Below are the maximum gap near the Fermi level, substitution energy and change in volume per atom for 11 point defects in crystals that contain oxygen. All values were calculated with LDA using SIESTA.

\begin{tabular}{lrrrrr}
\hline
crystal & crystal structure & defect & max. gap near the Fermi level (eV) & substitution energy (eV) & change in volume (\%) \\
\hline
GeSn3O8 & Immm & Ga-doped, cell of 24 atoms & 0.9 & 1.173 & -2.0 \\
Bi2BrClO2 & P4mm & Hf-doped, cell of 24 atoms & 2.4 & -3.607 & -0.7 \\
Na3ClO & Pm-3m & Br-doped, cell of 40 atoms & 2.2 & 0.190 & 0.6 \\
Mg4GeSnO8 & P3m1 & Li-doped, cell of 28 atoms & 2.5 & 4.531 & 1.1 \\
Sr2HfSnO6 & I4/m & Pb-doped, cell of 40 atoms & 2.8 & 3.119 & 1.3 \\
SnO2 & Cmmm & Bi-doped, +1\% biaxial strain in the (110) plane, cell of 24 atoms & 0.6 & 2.734 & 1.6 \\
TiSnO4 & Cmmm & Zr-doped, cell of 24 atoms & 1.7 & -0.906 & 2.8 \\
HfSnO4 & Pmn2\_1 & Bi-doped, cell of 24 atoms & 1.7 & 2.870 & 3.2 \\
MgO2 & Pa-3 & Pb-doped, cell of 48 atoms & 2.5 & 5.214 & 3.9 \\
Ba2AlSbO6 & Fm-3m & Cd-doped, cell of 40 atoms & 1.3 & 7.035 & 4.4 \\
MgWO4 & P2/c & Se-doped, cell of 24 atoms & 1.8 & 5.989 & 9.4 \\
\hline
\end{tabular}

A higher substitution energy mostly goes with a larger change in volume per atom in this table. Against this tendency, Li-doped Mg4GeSnO8 has a higher substitution energy than Zr-doped TiSnO4 (4.531 eV against -0.906 eV) and still a smaller change in volume per atom (1.1 % against 2.8 %). The 3 crystals that contain magnesium have a mean change in volume per atom of 4.8 %. For the others, the mean is 1.4 %. Looking at the change in volume per atom column, the largest value belongs to Se-doped MgWO4 (9.4 %) and the smallest to Ga-doped GeSn3O8 (-2.0 %).